### Table of minimum direct gaps for crystals that contain chlorine

Calculations with LDA in Elk provide the minimum direct gaps of 8 crystals that contain chlorine, which are given in the table below. The geometries entering these calculations come from an earlier relaxation with PBEsol. Unlike the other columns, the mean atomic mass is not calculated but taken from the formula.

| crystal | mean atomic mass (u) | minimum direct gap (eV) |
|---|---|---|
| CaCl2 (Pnnm) | 36.99 | 5.2 |
| BaClF (P4/nmm) | 63.93 | 5.1 |
| CsKCl2 (Cmcm) | 60.73 | 4.3 |
| Na2HCl (R-3m) | 20.61 | 3.8 |
| K2LaAgCl6 (Fm-3m) | 53.77 | 3.4 |
| KInBrCl (P4mm) | 67.32 | 2.7 |
| LiInCl2 (P4/mmm) | 48.16 | 2.5 |
| NaInBrCl (P4mm) | 63.29 | 2.3 |

The minimum direct gap ranges from 2.3 eV for NaInBrCl to 5.2 eV for CaCl2. In this table, the minimum direct gap and the mean atomic mass show no clear relation. With minimum direct gap values of 5.2 eV and 5.1 eV, CaCl2 and BaClF are close in this respect. Their mean atomic masses, 36.99 u and 63.93 u, are not.